Listed below are 7 crystals that contain selenium together with their effective hole mass and volume per atom. These values were obtained from calculations with rev-vdW-DF2 performed in Quantum ESPRESSO.

```
crystal     structure  hole mass (mₑ)  volume per atom (Å³)
Sn4Te2SeS          Pm             0.2                29.418
GePbSeS            Pm             0.3                25.367
AlInTeSe         P3m1             0.3                30.544
Ge2SeS         Pmc2_1             0.4                22.169
Sn4TeSe2S          Pm             0.5                28.357
W4Te2Se3S3       P3m1             0.8                20.739
W3Se5S             Cm             0.9                20.249
```

A tendency was apparent for the volume per atom to be smaller in crystals whose effective hole mass was larger. An exception to this tendency was AlInTeSe: its effective hole mass was larger than that of Sn4Te2SeS (0.3 mₑ against 0.2 mₑ), yet its volume per atom was larger (30.544 Å³ against 29.418 Å³). Among these crystals, W3Se5S had the smallest volume per atom (20.249 Å³) and AlInTeSe the largest (30.544 Å³).